Band gaps of crystals that contain oxygen

Below are calculated values of band gaps for 11 crystals that contain oxygen. The calculations used LAK in VASP. All calculations start from structures that had been relaxed with PBEsol. Unlike the other columns, the mean atomic mass follows directly from the formula.

```
crystal	structure	band gap (eV)	mean atomic mass (u)
TiO2	P6_222	4.07	27
LuYAl2O6	P4/mmm	3.63	41
Ta2O5	Cmmm	2.88	63
TaBiO4	Cmmm	2.25	76
LaTaPb2O6	Pmm2	2.23	83
LaSc2SbO6	R32	1.48	45
SrGeCO	R3m	0.00	47
CuO	rock salt	0.00	40
AgP2HO6	R32	0.00	27
NaLiIr2O6	R3	0.00	51
InAg5SbO6	P312	0.00	67
```

These data show no clear trend of band gap with mean atomic mass.